Results for crystals of space group P1: volume per atom and band gap

In the table that follows, 10 crystals of space group P1 are listed together with their volume per atom and band gap. These values were not measured but calculated, with PBE in the unnamed plane-wave code. No calculation was needed for the mean atomic mass, which was obtained from the formula of each crystal.

| crystal | volume per atom (Å³) | mean atomic mass (u) | band gap (eV) |
|---|---|---|---|
| Cl | 41.673 | 35 | 2.5 |
| WCl4F2 | 32.984 | 52 | 2.3 |
| Ta3AlSn2Bi2O16 | 11.948 | 62 | 2.7 |
| AlInTl2B4Sb4P4 | 23.329 | 75 | 0.1 |
| MgZnBeCdTe4 | 30.317 | 90 | 1.6 |
| HfC | 14.912 | 95 | 0.0 |
| Cu5AgOs2 | 13.447 | 101 | 0.0 |
| AgPd3Pt5Rh2Ru5 | 14.836 | 132 | 0.0 |
| Au7Pt9 | 16.584 | 196 | 0.0 |
| Bi | 36.338 | 209 | 0.0 |

Where the mean atomic mass was higher, the band gap was mostly smaller. An exception was found in Ta3AlSn2Bi2O16 and Cl. Although the mean atomic mass was higher for Ta3AlSn2Bi2O16 (62 u) than for Cl (35 u), the band gap of Ta3AlSn2Bi2O16 was larger: 2.7 eV against 2.5 eV.